### Values of density of states near the Fermi level and work function calculated for films that contain tungsten

Listed below are the density of states near the Fermi level and work function of 12 films that contain tungsten, as calculated with PW91 using VASP 6.6.1. The crystal structures were relaxed beforehand with PBEsol.

<table>
<tr><th>crystal</th><th>crystal structure</th><th>film</th><th>DOS within 0.2 eV of the Fermi level (states/eV per atom)</th><th>work function (eV)</th></tr>
<tr><td>Co2W2BP(010)</td><td>Pmn2_1</td><td>5.8 Å</td><td>1.0</td><td>4.983</td></tr>
<tr><td>CoWSi(100)</td><td>Pnma</td><td>9.0 Å</td><td>0.9</td><td>4.854</td></tr>
<tr><td>W3Mo2(001)</td><td>C2/m</td><td>14.9 Å</td><td>0.7</td><td>3.876</td></tr>
<tr><td>WMoSi3Ge(010)</td><td>Amm2</td><td>6.8 Å</td><td>0.7</td><td>4.301</td></tr>
<tr><td>WGe2(001)</td><td>I4/mmm</td><td>8.2 Å</td><td>0.6</td><td>4.574</td></tr>
<tr><td>WSiGe(110)</td><td>I4mm</td><td>6.9 Å</td><td>0.6</td><td>4.342</td></tr>
<tr><td>W2Mo(10-10)</td><td>CdI2 type</td><td>15.4 Å</td><td>0.6</td><td>4.357</td></tr>
<tr><td>WSi2(001)</td><td>I4/mmm</td><td>7.8 Å</td><td>0.6</td><td>4.554</td></tr>
<tr><td>W3Si5Ge(100)</td><td>Fmm2</td><td>9.1 Å</td><td>0.5</td><td>4.401</td></tr>
<tr><td>HfWTe8(100)</td><td>P422</td><td>19.4 Å</td><td>0.5</td><td>4.855</td></tr>
<tr><td>Ta2WSi6(001)</td><td>C222</td><td>19.6 Å</td><td>0.5</td><td>4.063</td></tr>
<tr><td>WP(11-20)</td><td>WC type</td><td>4.8 Å</td><td>0.3</td><td>4.513</td></tr>
</table>

A systematic dependence of the work function on the density of states near the Fermi level cannot be identified from these data. With 4.983 eV, Co2W2BP(010) has the largest work function of all crystals in the table, whereas the work function of W3Mo2(001) is smallest, at 3.876 eV.